Fermi velocity and density of states near the Fermi level of crystals that contain aluminium

revPBE calculations performed in FLEUR MaX-R8.1 provide the Fermi velocity and density of states near the Fermi level of the 6 crystals that contain aluminium collected here. The crystal structures used here had previously been relaxed with PBE. The mean atomic mass is not a result of the calculations but follows directly from the chemical formula.

| crystal | mean Fermi velocity (×10⁵ m/s) | DOS within 0.2 eV of the Fermi level (states/eV per atom) | mean atomic mass (u) |
|---|---|---|---|
| NbAl (Cmmm) | 5.2 | 0.48 | 59.9 |
| TaAl (Cmmm) | 5.7 | 0.36 | 104.0 |
| Al2Ga (Immm) | 13.3 | 0.40 | 41.2 |
| AlNi (CsCl type) | 7.2 | 0.43 | 42.8 |
| AlMo2 (fluorite) | 3.3 | 1.29 | 73.0 |
| LaMgAlAu (F-43m) | 6.7 | 0.44 | 96.8 |

Density of states near the Fermi level and Fermi velocity are negatively correlated in this set: crystals whose density of states near the Fermi level is higher mostly have a lower Fermi velocity. This does not apply to every pair. AlNi has a higher density of states near the Fermi level than TaAl (0.43 states/eV per atom and 0.36 states/eV per atom) and nevertheless a higher Fermi velocity (7.2 ×10⁵ m/s and 5.7 ×10⁵ m/s).